Calculated data: volume per atom and minimum direct gap of 15 crystals of four elements. Method: PBEsol. Program: VASP 6.6.1.

```
crystal     structure  volume per atom (Å³)  minimum direct gap (eV)
CsKICl         P4/mmm                45.318                    3.930
RbK3Na4Se4      P-43m                32.459                    1.980
ZnAg2SnS4      Pmn2_1                22.238                    0.275
WGePbO6            P2                20.694                    3.675
SnPbBi2O6         R32                16.582                    0.782
Y2ScAlN4        P-42m                14.868                    0.850
KZr2BiO6       P4/mmm                13.924                    2.573
ZnAgPO4           I-4                13.483                    2.260
Ba3HfAl2O8         Cm                13.180                    3.070
TiGe2SnO6      P4/mmm                12.133                    1.910
ZnInSiN3           Cc                11.797                    1.859
Sr2TiGeO6       Fm-3m                11.400                    2.777
La2AlGaO6         R-3                11.242                    4.350
Al2In2BN5       I-4m2                11.223                    1.025
HfSi2GeO8        Imm2                 9.427                    2.767
```

The largest volume per atom is that of CsKICl, at 45.318 Å³. The smallest volume per atom is that of HfSi2GeO8, at 9.427 Å³. Minimum direct gap says little about volume per atom in this set. No clear pattern shows. The 3 crystals that contain potassium have a mean volume per atom of 30.567 Å³. The others have a mean volume per atom of 14.022 Å³.